The table below lists the maximum atomic spin moment and density of states near the Fermi level of 8 films that contain aluminium. All values were calculated with r2SCAN in the unnamed plane-wave code. The structures were not relaxed at the level used here. They were relaxed beforehand with PBEsol.

```
crystal	crystal structure	film	max. spin moment of an atom (μB)	DOS within 0.2 eV of the Fermi level (states/eV per atom)
MnAl2Co(110)	P4/mmm	7.9 Å	3.4	0.45
AlCoCu(110)	I4mm	6.0 Å	1.5	0.50
Al6CoNiRu4(010)	Cmmm	6.2 Å	1.1	0.53
AlCo2Cu(001)	–	8 Å, Al at the surface	1.9	0.58
AlFe2Rh(110)	–	8 Å, Rh at the surface	3.3	0.63
AlCoRu(001)	–	8 Å, Ru at the surface	1.8	0.72
YMnAl(100)	P4/nmm	6.3 Å	3.0	0.75
AlFe(110)	CsCl type	6.2 Å	2.4	0.80
```

No clear trend connects the maximum atomic spin moment with the density of states near the Fermi level here. Among the 5 entries that contain cobalt, the mean density of states near the Fermi level is 0.56 states/eV per atom. Among the other entries, it is 0.73 states/eV per atom.